### Films with (001) faces: maximum atomic spin moment and work function

We list 14 films with (001) faces in the table below. Each row shows the maximum atomic spin moment and work function of one crystal. These values were computed with PBEsol in SIESTA 5.4.2.

| crystal | crystal structure | film | max. spin moment of an atom (μB) | work function (eV) |
|---|---|---|---|---|
| Ti3O5(001) | Cmcm | 14.9 Å | 0.0 | 2.978 |
| Ni(001) | fcc | 5.2 Å | 0.8 | 4.619 |
| NiPd(001) | – | 9 Å, Pd at the surface | 0.8 | 4.863 |
| VO2(001) | rutile | 7.0 Å | 0.9 | 4.576 |
| Co4Ni(001) | Immm | 6.1 Å | 1.8 | 4.133 |
| CoRh(001) | C2/m | 4.3 Å | 1.9 | 4.737 |
| CoPt(001) | P2/m | 19.4 Å | 1.9 | 5.261 |
| Co3Ni2Pt(001) | – | 10 Å, Co at the surface | 1.9 | 4.361 |
| Co2Pd(001) | – | 12 Å, Co at the surface | 2.0 | 3.998 |
| Mn2AlGaGe2(001) | – | 12 Å, Ga at the surface | 2.1 | 4.766 |
| Fe2Ag3(001) | – | 10 Å, Fe at the surface | 3.1 | 3.690 |
| MnSe2(001) | Pa-3 | 11.6 Å | 3.2 | 4.720 |
| Fe2Co4Pd3(001) | – | 12 Å, Fe at the surface | 3.2 | 3.538 |
| MnGa(001) | P2_13 | 9.4 Å | 3.4 | 4.112 |

Among these crystals, the maximum atomic spin moment is largest for MnGa(001) (3.4 μB). It is smallest for Ti3O5(001) (0.0 μB). In this table, the work function and the maximum atomic spin moment show no clear relation.